## Table of formation energy, band gap, refractive index at 589 nm and density: crystals that contain phosphorus

For 10 crystals that contain phosphorus, the formation energy, band gap, refractive index at 589 nm and density below were computed with HSE06 using VASP. These calculations do not show whether all of these crystals can be made. Some exist only on paper.

| crystal | structure | formation energy (eV/atom) | band gap (eV) | refractive index at 589 nm | density (g/cm³) |
|---|---|---|---|---|---|
| MgPbP2 | I-42d | -0.16 | 1.148 | 3.94 | 4.6 |
| ZnSnP2 | I-42d | -0.25 | 1.713 | 3.36 | 4.5 |
| MgAs3P | Pc | -0.31 | 0.733 | 3.67 | 4.2 |
| MgBe3Ge4P8 | C2 | -0.31 | 1.762 | 3.17 | 3.3 |
| MgAs2P2 | P2_1/c | -0.31 | 0.786 | 3.49 | 3.6 |
| Mg3BeGe4P8 | C2 | -0.33 | 1.841 | 3.13 | 3.1 |
| Mg2AsP7 | P1 | -0.36 | 1.086 | 3.27 | 2.8 |
| MgGeP2 | I-42d | -0.38 | 2.132 | 3.05 | 3.0 |
| MgP4 | P2_1/c | -0.38 | 1.209 | 3.22 | 2.5 |
| CuSiPS | R3m | -0.42 | 1.039 | 3.13 | 3.6 |

The refractive index at 589 nm ranges from 3.05 for MgGeP2 to 3.94 for MgPbP2. Crystals with a higher formation energy mostly have a higher refractive index at 589 nm as well. Mg3BeGe4P8 goes against this: its formation energy is higher than that of MgP4 (-0.33 eV/atom against -0.38 eV/atom), yet its refractive index at 589 nm is lower (3.13 against 3.22). Mean refractive index at 589 nm: 3.12 for the 3 crystals that contain germanium, 3.44 for the rest.